The table below gives the mean nearest-neighbour distance and energy above the bulk of 10 sheets that contain selenium. All values were obtained from PET-MAD-S 1.6+D3(BJ) calculations carried out in UPET 0.3.1.

<table>
<tr><th>crystal</th><th>form</th><th>mean nearest-neighbour distance (Å)</th><th>energy above the bulk (J/m²)</th></tr>
<tr><td>ZnPbTeSe</td><td>2 layers</td><td>2.6808</td><td>0.277</td></tr>
<tr><td>HfSe2</td><td>2 layers</td><td>2.6642</td><td>0.336</td></tr>
<tr><td>BiSb3Te3Se3</td><td>single layer</td><td>2.8509</td><td>0.342</td></tr>
<tr><td>Pt2SnSe4S2</td><td>2 layers</td><td>2.4688</td><td>0.375</td></tr>
<tr><td>ZnBi2Se4</td><td>single layer</td><td>2.7674</td><td>0.377</td></tr>
<tr><td>W2TeSe3</td><td>single layer</td><td>2.5574</td><td>0.427</td></tr>
<tr><td>TiMo3Se2S6</td><td>single layer</td><td>2.4245</td><td>0.435</td></tr>
<tr><td>Mo2SeS3</td><td>single layer</td><td>2.4220</td><td>0.441</td></tr>
<tr><td>W2Mo2Se3S5</td><td>single layer</td><td>2.4299</td><td>0.475</td></tr>
<tr><td>W2MoSeS5</td><td>single layer</td><td>2.4158</td><td>0.482</td></tr>
</table>

Broadly speaking, the mean nearest-neighbour distance and the energy above the bulk move in opposite directions: where the former is larger, the latter is usually lower. BiSb3Te3Se3 and ZnPbTeSe depart from this pattern: with 2.8509 Å against 2.6808 Å, BiSb3Te3Se3 has the larger mean nearest-neighbour distance, yet its energy above the bulk of 0.342 J/m² is higher than the 0.277 J/m² found for ZnPbTeSe. Of the crystals considered, BiSb3Te3Se3 has the largest mean nearest-neighbour distance, at 2.8509 Å, whereas W2MoSeS5, at 2.4158 Å, has the smallest.